The effective electron mass, band gap and effective hole mass given here for 9 crystals that contain nitrogen come from LDA calculations in Quantum ESPRESSO 7.5. All calculations use structures relaxed earlier with PBE+D3(BJ).

| crystal | electron mass (mₑ) | band gap (eV) | hole mass (mₑ) |
|---|---|---|---|
| HfNCl (R-3m) | 1.0 | 2.108 | 1.00 |
| HfBrN (R-3m) | 1.0 | 1.760 | 0.96 |
| ZrNCl (R-3m) | 0.9 | 1.700 | 0.89 |
| LaNbN2Cl2 (R3m) | 1.5 | 1.645 | 2.94 |
| HfIN (R-3m) | 1.0 | 0.847 | 0.53 |
| ZrTi3N4Cl4 (Cmm2) | 0.4 | 0.746 | 0.37 |
| HfTi3N4Cl4 (Cmm2) | 0.4 | 0.741 | 0.35 |
| B4PN3 (P-6m2) | 0.1 | 0.314 | 0.07 |
| Al2PN (P-6m2) | 0.1 | 0.302 | 1.17 |

Crystals with a larger band gap mostly have a larger effective electron mass. HfNCl is an exception: its band gap is larger than that of LaNbN2Cl2 (2.108 eV against 1.645 eV), yet its effective electron mass is smaller (1.0 mₑ against 1.5 mₑ). The band gap is largest for HfNCl and smallest for Al2PN, at 2.108 eV and 0.302 eV. Mean band gap: 1.388 eV for the 5 crystals that contain chlorine, 0.806 eV for the rest.